We calculate substitution energy, distance to the site's neighbours and change in volume per atom for 6 point defects in crystals that contain aluminium with PBE, running the unnamed code, and list the results below.

| crystal | crystal structure | defect | substitution energy (eV) | mean distance to neighbours (Å) | change in volume (%) |
|---|---|---|---|---|---|
| Al4CoAg | R-3m | Pd-doped, cell of 24 atoms | -0.869 | 2.57 | 1.76 |
| Al10WMo | P312 | Ge-doped, cell of 48 atoms | 0.568 | 2.81 | 0.08 |
| AlGaIn5N7 | R3m | As-doped, cell of 42 atoms | 1.323 | 2.50 | 3.18 |
| Al2SbAs | Cm | Si-doped, cell of 24 atoms | 1.607 | 2.47 | -0.26 |
| Mg3AlGaO6 | R3m | F-doped, cell of 44 atoms | 1.825 | 1.95 | 1.67 |
| Al3GaIn2N6 | P3m1 | Si-doped, cell of 36 atoms | 4.603 | 2.42 | 4.46 |

The distance to the site's neighbours and the substitution energy tend to move in opposite directions: a larger distance to the site's neighbours usually comes with a lower substitution energy. Compare Ge-doped Al10WMo with Pd-doped Al4CoAg: the distance to the site's neighbours of Ge-doped Al10WMo is larger (2.81 Å against 2.57 Å), and still its substitution energy is higher, at 0.568 eV against -0.869 eV. The substitution energy is highest for Si-doped Al3GaIn2N6 (4.603 eV) and lowest for Pd-doped Al4CoAg (-0.869 eV).